### Crystals that contain silicon: Fermi velocity, volume per atom and density of states near the Fermi level

The table below lists the Fermi velocity, volume per atom and density of states near the Fermi level of 7 crystals that contain silicon, calculated with PBE in the unnamed plane-wave code. The mean atomic mass follows from the formula, so it is not a calculated result.

```
crystal,mean Fermi velocity (×10⁵ m/s),volume per atom (Å³),mean atomic mass (u),DOS within 0.2 eV of the Fermi level (states/eV per atom)
SiGe (I-4m2),13.0,17.3,50.4,0.374
SiSn (I-4m2),12.2,22.0,73.4,0.415
PtSi (zinc blende),9.5,20.0,111.6,0.412
NbVSi2 (Pmmm),4.9,14.5,50.0,0.644
NbCoSi2 (P4/mmm),2.6,13.3,52.0,0.695
FeSi (rock salt),2.6,13.1,42.0,1.455
NiMoSi (half-Heusler),2.0,14.7,60.9,0.896
```

- Among these crystals, SiSn has the largest volume per atom, at 22.0 Å³, and FeSi the smallest, at 13.1 Å³.
- The mean atomic mass and the volume per atom tend to rise together: a higher mean atomic mass usually comes with a larger volume per atom.
- Not every pair follows the pattern. For PtSi and SiSn, the mean atomic masses are 111.6 u and 73.4 u, so PtSi has the higher mean atomic mass, yet the volumes per atom are 20.0 Å³ and 22.0 Å³, and the volume per atom of PtSi is the smaller one.